## Defect formation energy and outward shift of the neighbours of point defects in crystals that contain silicon

This entry covers 16 point defects in crystals that contain silicon. Their defect formation energy and outward shift of the neighbours come from r2SCAN calculations run in VASP.

| crystal | crystal structure | defect | defect formation energy (eV) | mean outward shift of neighbours (Å) |
|---|---|---|---|---|
| Si3As4 | P-43m | As vacancy, cell of 27 atoms | 2.51 | -0.5 |
| Si6GeC5 | Pmm2 | C-on-Si antisite (site 2 of 4), cell of 48 atoms | 2.62 | -0.2 |
| Si7Sn | P-43m | Si-on-Sn antisite, cell of 32 atoms | 0.03 | -0.2 |
| Si3Ge | Pmma | Ge vacancy, cell of 31 atoms | 3.86 | -0.1 |
| ZrSiC2 | P3m1 | C vacancy (next to 1 Si and 3 Zr), cell of 31 atoms | 1.47 | -0.1 |
| CrSiTe3 | – | Cr-on-Si antisite, sheet, cell of 30 atoms | 0.98 | 0.0 |
| Si7Ge | I-42m | Ge vacancy, cell of 31 atoms | 3.80 | 0.0 |
| Hf3TaSi8 | C222 | Si vacancy (next to 4 Hf, 9 Si and 1 Ta), cell of 23 atoms | 2.12 | 0.0 |
| ZrPtSi | Pnma | Pt-on-Zr antisite, cell of 24 atoms | 2.76 | 0.0 |
| HfPdSi | Pnma | Pd-on-Si antisite, cell of 24 atoms | 1.96 | 0.0 |
| SrSi2 | P4_132 | Sr vacancy, cell of 23 atoms | 2.80 | 0.1 |
| ZrTaSi2 | R-3m | Si vacancy, cell of 27 atoms | 1.61 | 0.1 |
| TiSiC2 | P3m1 | C vacancy (site 3 of 6), cell of 35 atoms | 3.56 | 0.2 |
| SiC | Cm | Si vacancy (site 5 of 5), cell of 29 atoms | 1.28 | 0.2 |
| SiGe2C3 | Cm | C vacancy (site 1 of 3), cell of 35 atoms | 2.03 | 0.2 |
| Si3GeSn2N8 | Pm | Si vacancy (site 2 of 3), cell of 27 atoms | 9.67 | 0.3 |

In this table, the defect formation energy and the outward shift of the neighbours show no clear relation. The Si vacancy in Si3GeSn2N8 has the highest defect formation energy in the table, at 9.67 eV, and the Si-on-Sn antisite in Si7Sn the lowest, at 0.03 eV. On average, the defect formation energy comes to 4.40 eV for the 5 crystals that contain germanium and to 1.92 eV for the remaining ones.

The defects are neutral, and their energies are for atoms exchanged with the pure elements.